### Point defects in crystals that contain platinum, calculated outward shift of the neighbours and density of states near the Fermi level

The table lists outward shift of the neighbours and density of states near the Fermi level for 15 point defects in crystals that contain platinum. All values were calculated at the r2SCAN level with VASP.

| crystal | crystal structure | defect | mean outward shift of neighbours (Å) | DOS within 0.4 eV of the Fermi level (states/eV per atom) |
|---|---|---|---|---|
| YInPt | P-62m | Pt vacancy (next to 6 In and 3 Y), cell of 26 atoms | -0.08 | 0.54 |
| Al3NiPtRh | P4mm | Ni vacancy, cell of 23 atoms | -0.04 | 0.36 |
| AlPt | P2_13 | Pt vacancy, cell of 31 atoms | -0.03 | 0.23 |
| Pd2Pt2SiGe | Pmmm | Pt vacancy, cell of 23 atoms | -0.03 | 0.33 |
| Pt2MoSi3 | Pmc2_1 | Pt vacancy (5-fold site), cell of 23 atoms | -0.08 | 0.19 |
| PdPtSi | I-4m2 | Si-on-Pd antisite, cell of 24 atoms | 0.02 | 0.41 |
| AuPt | R-3m | Pt vacancy, cell of 31 atoms | -0.04 | 0.62 |
| Pt7Sb | Fm-3m | Pt vacancy (next to 10 Pt and 2 Sb), cell of 31 atoms | -0.07 | 0.91 |
| PtSb2 | Pa-3 | Pt vacancy, cell of 23 atoms | -0.09 | 0.34 |
| HfPtSi2 | Pmn2_1 | Hf-on-Pt antisite, cell of 32 atoms | 0.08 | 0.31 |
| PtBiTe | P2_13 | Te-on-Bi antisite, cell of 24 atoms | -0.04 | 0.46 |
| LiAl2Pt | Heusler | Al-on-Li antisite, cell of 32 atoms | 0.06 | 0.19 |
| Pt2Mo | Immm | Pt-on-Mo antisite, cell of 27 atoms | 0.04 | 0.65 |
| Al3Pt2 | P-3m1 | Pt-on-Al antisite (11-fold site), cell of 45 atoms | 0.00 | 0.23 |
| Al4CuPt | I422 | Cu-on-Al antisite, cell of 24 atoms | -0.02 | 0.34 |

The largest outward shift of the neighbours in the table belongs to the Hf-on-Pt antisite in HfPtSi2, at 0.08 Å. The smallest belongs to the Pt vacancy in PtSb2, at -0.09 Å. Sorting by outward shift of the neighbours does not bring any clear order into the density of states near the Fermi level.